Listed are 17 crystals of space group Pmm2 that contain oxygen with their band gaps, as calculated by PBEsol in ABINIT 10.8.3. Mean atomic masses were determined from the formulae and are not outputs of the calculations.

| crystal | band gap (eV) | mean atomic mass (u) |
|---|---|---|
| Nb2O5 | 1.383 | 38 |
| Zr2HfNbO8 | 0.000 | 48 |
| K2Ga2TeSO2 | 0.000 | 51 |
| BaTi2PbO6 | 2.043 | 54 |
| Rb2TaNbO6 | 1.955 | 54 |
| BaSrHfTiO6 | 2.550 | 55 |
| NaLaHf2O6 | 3.705 | 61 |
| BaZr2PbO6 | 3.367 | 62 |
| K2In2TeSO2 | 0.000 | 62 |
| NbPb2PO6 | 0.000 | 63 |
| ZrTi2Pb3O9 | 2.080 | 64 |
| NbPb2AsO6 | 0.000 | 68 |
| ZrSn2Pb3O9 | 1.778 | 73 |
| HfTiPb2O6 | 2.325 | 74 |
| BaHf2PbO6 | 3.508 | 80 |
| ZrHf2Pb3O9 | 2.153 | 81 |
| TiPbTeO2 | 0.000 | 83 |

A steady increase of the band gap is seen when one element is replaced by the next in its group: BaTi2PbO6 2.043 eV, BaZr2PbO6 3.367 eV, BaHf2PbO6 3.508 eV. No clear relation between the band gap and the mean atomic mass is found in this table. Averaged over the 3 crystals that contain tellurium, the band gap is 0.000 eV. For the remaining crystals the average is 1.918 eV.